**Crystals with the Heusler structure: Fermi velocity, density of states near the Fermi level, volume per atom and density**

The table lists Fermi velocity, density of states near the Fermi level, volume per atom and density for 9 crystals with the Heusler structure, calculated with r2SCAN+rVV10 in VASP 6.6.1.

```
crystal  mean Fermi velocity (×10⁵ m/s)  DOS within 0.2 eV of the Fermi level (states/eV per atom)  volume per atom (Å³)  density (g/cm³)
Lu2MgTa                           1.854                                                      2.260                  23.0             10.0
TiNbSi2                           3.679                                                      0.947                  15.2              5.4
Lu2MgIn                           4.217                                                      0.614                  24.4              8.3
AlOs2Mo                           3.643                                                      0.606                  14.3             14.7
Lu2MgGa                           4.479                                                      0.541                  22.3              8.3
Lu2MgAl                           4.936                                                      0.503                  22.8              7.3
CrCo2Ge                           2.778                                                      0.476                  11.4              8.8
LiPd2Ge                           7.619                                                      0.421                  13.6              8.9
LiCo2Ge                           5.198                                                      0.403                  10.6              7.7
```

Of all entries, Lu2MgIn shows the largest volume per atom (24.4 Å³) and LiCo2Ge the smallest (10.6 Å³). Crystals with a larger volume per atom tend to have a higher density of states near the Fermi level as well.

Lu2MgAl and TiNbSi2 do not follow this tendency. Lu2MgAl has the larger volume per atom (22.8 Å³ against 15.2 Å³), but its density of states near the Fermi level is lower (0.503 states/eV per atom against 0.947 states/eV per atom). With almost equal volume per atom values, 23.0 Å³ for Lu2MgTa and 22.8 Å³ for Lu2MgAl, the two differ clearly in density of states near the Fermi level: 2.260 states/eV per atom against 0.503 states/eV per atom.